### Calculated surface energy and mean nearest-neighbour distance for films that contain tellurium

Below are the surface energy and mean nearest-neighbour distance for 13 films that contain tellurium, calculated with Stillinger-Weber as implemented in LAMMPS 22 Jul 2025.

| crystal | crystal structure | film | surface energy (J/m²) | mean nearest-neighbour distance (Å) |
|---|---|---|---|---|
| CdTe(110) | zinc blende | 9.3 Å | 0.551 | 2.817 |
| CdHg2Te3(010) | Imm2 | 20.7 Å | 0.421 | 2.798 |
| HgTe(110) | zinc blende | 11.5 Å | 0.422 | 2.797 |
| HgZnTe2(110) | I-42d | 6.7 Å | 0.560 | 2.684 |
| Cd5HgTe3Se3(010) | Cm | 6.7 Å | 0.652 | 2.667 |
| ZnTe(110) | zinc blende | 10.7 Å | 0.720 | 2.642 |
| Zn5Te4Se(010) | Cm | 8.5 Å | 0.746 | 2.568 |
| Cd6TeSe2S3(10-10) | P31m | 19.5 Å | 0.796 | 2.564 |
| ZnHgTeSe(11-20) | R3m | 8.6 Å | 0.627 | 2.550 |
| ZnCd2Hg3Te3S3(010) | Cm | 13.0 Å | 0.580 | 2.532 |
| Zn2TeSe(11-20) | R3m | 8.4 Å | 0.781 | 2.507 |
| Zn3TeSeS(010) | Cm | 8.2 Å | 0.893 | 2.429 |
| Zn6TeSe3S2(100) | C2 | 17.9 Å | 1.004 | 2.414 |

CdTe(110) has the largest mean nearest-neighbour distance in the table at 2.817 Å, while Zn6TeSe3S2(100) has the smallest at 2.414 Å. On the whole, a larger mean nearest-neighbour distance goes along with a lower surface energy in this set. One pair that goes against the trend is ZnTe(110) and ZnCd2Hg3Te3S3(010). The mean nearest-neighbour distance is 2.642 Å for ZnTe(110) and 2.532 Å for ZnCd2Hg3Te3S3(010), while the surface energy is 0.720 J/m² and 0.580 J/m², so the surface energy of ZnTe(110) is higher despite its larger mean nearest-neighbour distance.